Using VASP with PBEsol, we computed the electron affinity and surface energy of 13 films that contain arsenic. The table gives the values.

<table>
<tr><th>crystal</th><th>crystal structure</th><th>film</th><th>electron affinity (eV)</th><th>surface energy (J/m²)</th></tr>
<tr><td>BaAgAs(11-20)</td><td>P6_3/mmc</td><td>11.4 Å</td><td>3.5</td><td>0.83</td></tr>
<tr><td>Ga3In2SbAs4(010)</td><td>Cm</td><td>4.2 Å</td><td>3.7</td><td>0.48</td></tr>
<tr><td>Al4SbAs2P(11-20)</td><td>R3m</td><td>4.1 Å</td><td>3.8</td><td>0.61</td></tr>
<tr><td>In4As2PN(11-20)</td><td>R3m</td><td>4.1 Å</td><td>3.8</td><td>0.38</td></tr>
<tr><td>AlAs(11-20)</td><td>wurtzite</td><td>16.0 Å</td><td>3.9</td><td>0.74</td></tr>
<tr><td>Al6SbAs3P2(10-10)</td><td>P31m</td><td>12.0 Å</td><td>3.9</td><td>0.78</td></tr>
<tr><td>Ga2In3As2P3(010)</td><td>Imm2</td><td>8.2 Å</td><td>4.1</td><td>0.66</td></tr>
<tr><td>Ga3As2P(11-20)</td><td>P3m1</td><td>7.9 Å</td><td>4.1</td><td>0.72</td></tr>
<tr><td>GaTlAsP(11-20)</td><td>P3m1</td><td>8.2 Å</td><td>4.1</td><td>0.34</td></tr>
<tr><td>InAs(110)</td><td>zinc blende</td><td>15.1 Å</td><td>4.4</td><td>0.55</td></tr>
<tr><td>TaAs(11-20)</td><td>WC type</td><td>6.8 Å</td><td>4.5</td><td>2.21</td></tr>
<tr><td>SbAs(11-20)</td><td>R3m</td><td>6.1 Å</td><td>4.5</td><td>0.56</td></tr>
<tr><td>Al4GaAs5(100)</td><td>Imm2</td><td>6.0 Å</td><td>5.1</td><td>0.84</td></tr>
</table>

We found no clear connection between the surface energy and the electron affinity of these crystals. BaAgAs(11-20) and Al4GaAs5(100) had nearly the same surface energy (0.83 J/m² and 0.84 J/m²) but clearly different electron affinities (3.5 eV and 5.1 eV).